The table lists the maximum gap near the Fermi level and maximum atomic spin moment of 12 point defects in crystals that contain oxygen, all calculated with vdW-DF-C09 in SIESTA. We take the geometries from an earlier relaxation with PBE.

```
crystal    crystal structure                                                               defect  max. gap near the Fermi level (eV)  max. spin moment of an atom (μB)
GeSn3O8                 Cmmm                           Sn vacancy (site 1 of 2), cell of 23 atoms                               0.536                               0.7
LiVNiO4                 Cmcm                                           Cd-doped, cell of 28 atoms                               0.649                               1.4
Li2ZrWO6                  R3                                                              16.7% N                               1.822                               0.7
Zr3HfO8                 Amm2                                                              12.5% N                               2.753                               0.6
MgZnO2                 P-4m2    Au-doped, +2% biaxial strain in the (001) plane, cell of 32 atoms                               0.954                               0.3
KLaTi2O6                Amm2                           Ti vacancy (site 1 of 2), cell of 29 atoms                               1.837                               0.7
TiTa2NiO8               Imm2                                           Hf-doped, cell of 36 atoms                               0.203                               1.5
Li2TaNbO6                 R3                           Li vacancy (site 2 of 2), cell of 39 atoms                               3.137                               0.1
MgSiO3                  C2/m                                           Cu-doped, cell of 30 atoms                               2.622                               0.6
Ni2SiO4               spinel                                           Bi-doped, cell of 28 atoms                               0.564                               1.6
ZrSiO4                 I-4m2  Ta-doped, −3.6% biaxial strain in the (001) plane, cell of 30 atoms                               2.890                               0.4
GaInO3                   R-3                                           Zn-doped, cell of 40 atoms                               1.158                               0.1
```

The 3 crystals that contain nickel have a mean maximum atomic spin moment of 1.5 μB, the others one of 0.5 μB. The table shows a tendency for the maximum atomic spin moment to decrease as the maximum gap near the Fermi level increases. Zr3HfO8 with 12.5% N and Zn-doped GaInO3 run against this trend: Zr3HfO8 with 12.5% N has the larger maximum gap near the Fermi level (2.753 eV against 1.158 eV), yet its maximum atomic spin moment is larger, 0.6 μB against 0.1 μB.